## Crystals that contain bromine: effective hole mass, band gap and effective electron mass

We ran PBE calculations in ABINIT on 6 crystals that contain bromine, and what you see in the table are the resulting effective hole mass, band gap and effective electron mass. The structures weren't relaxed again. They had been relaxed with PBEsol before. The mean atomic mass is set by the formula alone, and the calculations don't enter into it.

```
crystal	mean atomic mass (u)	hole mass (mₑ)	band gap (eV)	electron mass (mₑ)
Na3BrO (Pm-3m)	32.97	1.42	2.0	0.30
Na6BrClO2 (Fm-3m)	28.53	1.57	2.1	0.33
BaCaBr2F2 (R3m)	62.54	1.85	4.8	0.45
CaH12Br2O6 (P321)	14.67	1.33	4.3	0.41
CsPbBrCl2 (Pmn2_1)	98.18	1.71	3.1	0.79
LuCuBrN (P3m1)	83.11	2.05	1.7	0.35
```

So effective electron mass and band gap tend to rise together, and a larger effective electron mass generally means a larger band gap. Not every crystal fits, though. CsPbBrCl2 has an effective electron mass of 0.79 mₑ against 0.45 mₑ for BaCaBr2F2, but its band gap, at 3.1 eV, is smaller than the 4.8 eV of BaCaBr2F2.